Table of minimum direct gap and effective hole mass for crystals of four elements

The table below lists the minimum direct gap and effective hole mass of 12 crystals of four elements. All values were calculated with LDA in GPAW. The calculations start from structures relaxed with another method, r2SCAN.

| crystal | minimum direct gap (eV) | hole mass (mₑ) |
|---|---|---|
| BaZrAl2O6 (I-42m) | 2.94 | 0.970 |
| Si2GeSnO8 (P-1) | 2.53 | 1.337 |
| Sc2GaInSe6 (R3) | 0.91 | 0.799 |
| Si2GeSnO8 (C2) | 3.34 | 3.263 |
| Sc2GaInS6 (R3) | 1.52 | 0.810 |
| TiSi2GeO8 (P-1) | 1.63 | 1.476 |
| Al4SeC2S (I-4) | 1.41 | 0.429 |
| KHf2BiO6 (I-42m) | 2.40 | 1.502 |
| Zn2BeSe2S (Imm2) | 1.87 | 0.317 |
| LuYSi2O7 (C2/c) | 4.58 | 2.478 |
| HfSi2GeO8 (P-1) | 2.68 | 1.563 |
| GeSnSeS (R3m) | 0.37 | 0.264 |

Where the effective hole mass is larger, the minimum direct gap is usually larger too. Compare KHf2BiO6 with BaZrAl2O6. The effective hole mass is 1.502 mₑ for KHf2BiO6 and 0.970 mₑ for BaZrAl2O6. The minimum direct gap, however, is 2.40 eV for KHf2BiO6 and 2.94 eV for BaZrAl2O6, so it is smaller for KHf2BiO6. The tendency also fails for Sc2GaInSe6 and Zn2BeSe2S. The effective hole mass is larger for Sc2GaInSe6 (0.799 mₑ) than for Zn2BeSe2S (0.317 mₑ). The minimum direct gap, by contrast, is smaller for Sc2GaInSe6 (0.91 eV) than for Zn2BeSe2S (1.87 eV).

Calculations of this kind do not show whether all of these crystals can be made. Some of them exist only on paper.